Using PBE in VASP 6.6.1, we calculated the density and volume per atom of 11 crystals that contain boron, and the results are listed below. For mean atomic mass, the formula is all that is needed, so this column is not a calculated property.

| crystal | density (g/cm³) | mean atomic mass (u) | volume per atom (Å³) |
|---|---|---|---|
| B4N3 (P-43m) | 3.02 | 12.18 | 6.7 |
| RuB3 (Pm-3n) | 6.74 | 33.38 | 8.2 |
| Si4B2F (spinel) | 2.54 | 21.85 | 14.3 |
| Al3B2Sb (Cm) | 4.20 | 37.39 | 14.8 |
| CrCdB3 (cubic perovskite) | 4.02 | 39.37 | 16.3 |
| TbOsB (P6_3/mmc) | 11.95 | 119.99 | 16.7 |
| GaB2As3 (P-3m1) | 5.21 | 52.68 | 16.8 |
| Al3BP2 (P1) | 2.52 | 25.62 | 16.9 |
| Zr2B (rutile) | 5.67 | 64.42 | 18.9 |
| BBi (zinc blende) | 8.68 | 109.89 | 21.0 |
| Pr2B (I4/mmm) | 6.55 | 97.54 | 24.7 |

Crystals with a higher mean atomic mass tend to have a larger volume per atom as well, though there are exceptions. Exceptions exist. Take CrCdB3: its mean atomic mass, 39.37 u, is higher than that of Al3BP2, 25.62 u. Yet its volume per atom, 16.3 Å³, is smaller than that of Al3BP2, 16.9 Å³. At the top end of the volume per atom range sits Pr2B with 24.7 Å³, and at the bottom end sits B4N3 with 6.7 Å³.